## Computed density of states near the Fermi level, elastic constant C12 and Young's modulus for a set of crystals of space group Pm-3m

For 17 crystals of space group Pm-3m, the density of states near the Fermi level, elastic constant C12 and Young's modulus were calculated with PBE in CP2K and are given in the table.

| crystal | DOS within 0.2 eV of the Fermi level (states/eV per atom) | C12 (GPa) | Young's modulus (GPa) |
|---|---|---|---|
| Sn | 0.60 | 16 | 36.27 |
| Ca3GeP | 0.91 | 12 | 53.17 |
| Ca3GeN | 0.76 | 34 | 86.54 |
| La3PbC | 0.50 | 31 | 96.08 |
| Al3RhN | 0.28 | 149 | 119.54 |
| Sc3CdC | 1.29 | 67 | 131.83 |
| LuB6 | 0.12 | 37 | 156.41 |
| Sc3InN | 0.49 | 53 | 191.10 |
| Sc3AlC | 0.20 | 42 | 197.46 |
| YB6 | 0.12 | 28 | 202.88 |
| Zr3InN4 | 0.30 | 115 | 267.08 |
| TiGa3N4 | 0.28 | 150 | 267.37 |
| RhRu3N | 1.06 | 161 | 353.42 |
| ZrHf3N4 | 0.32 | 111 | 394.92 |
| Sc3HfN4 | 0.15 | 105 | 413.10 |
| Hf4C3N | 0.17 | 105 | 470.53 |
| TaV3C4 | 0.56 | 130 | 522.01 |

Young's modulus and elastic constant C12 tend to rise together in this table. Compare YB6 with Al3RhN: Young's modulus 202.88 GPa against 119.54 GPa, elastic constant C12 28 GPa against 149 GPa. The Young's modulus of YB6 is higher, yet its elastic constant C12 is lower. Hf4C3N and TiGa3N4 also break the trend. Hf4C3N has the higher Young's modulus, 470.53 GPa against 267.37 GPa, yet its elastic constant C12 is lower than that of TiGa3N4, 105 GPa against 150 GPa.